# Crystals that contain nitrogen, calculated maximum zone-centre phonon frequency without LO shift and volume per atom

The table lists maximum zone-centre phonon frequency without LO shift and volume per atom for 14 crystals that contain nitrogen. All values were calculated at the CHGNet 0.3.0+D3(BJ) level with the chgnet package.

| crystal | structure | max. phonon at Γ, no LO shift (cm⁻¹) | volume per atom (Å³) |
|---|---|---|---|
| Ga3As2N | I-4m2 | 260.2 | 18.4 |
| Sr2NCl | R-3m | 303.2 | 22.5 |
| In6As5N | P31m | 344.7 | 25.7 |
| CaMg2N2 | P-3m1 | 431.6 | 12.9 |
| Mg2PbN2 | P-3m1 | 444.4 | 14.1 |
| Mg2CdN2 | P-3m1 | 450.5 | 12.5 |
| SrMg2N2 | P-3m1 | 465.4 | 14.1 |
| Sc2AlN3 | Immm | 543.4 | 10.2 |
| InAlN2 | P3m1 | 666.1 | 13.0 |
| Sc2AlN3 | P-3m1 | 671.5 | 10.1 |
| Al2GaN3 | P3m1 | 718.0 | 10.8 |
| ScAl2N3 | P3m1 | 750.0 | 11.6 |
| YAl2N3 | P3m1 | 760.0 | 12.8 |
| H4CN2O | P-42_1m | 3438.3 | 8.9 |

H4CN2O has the highest maximum zone-centre phonon frequency without LO shift here (3438.3 cm⁻¹). Ga3As2N has the lowest (260.2 cm⁻¹). The maximum zone-centre phonon frequency without LO shift and the volume per atom tend to move in opposite directions. An example against the trend: YAl2N3 has a maximum zone-centre phonon frequency without LO shift of 760.0 cm⁻¹, Sc2AlN3 (Immm) one of 543.4 cm⁻¹. The volume per atom of YAl2N3 is 12.8 Å³, which is larger than 10.2 Å³ for Sc2AlN3 (Immm). InAlN2 and Mg2CdN2 are another exception. InAlN2 has the higher maximum zone-centre phonon frequency without LO shift, with 666.1 cm⁻¹ against 450.5 cm⁻¹. Yet its volume per atom is larger, with 13.0 Å³ against 12.5 Å³.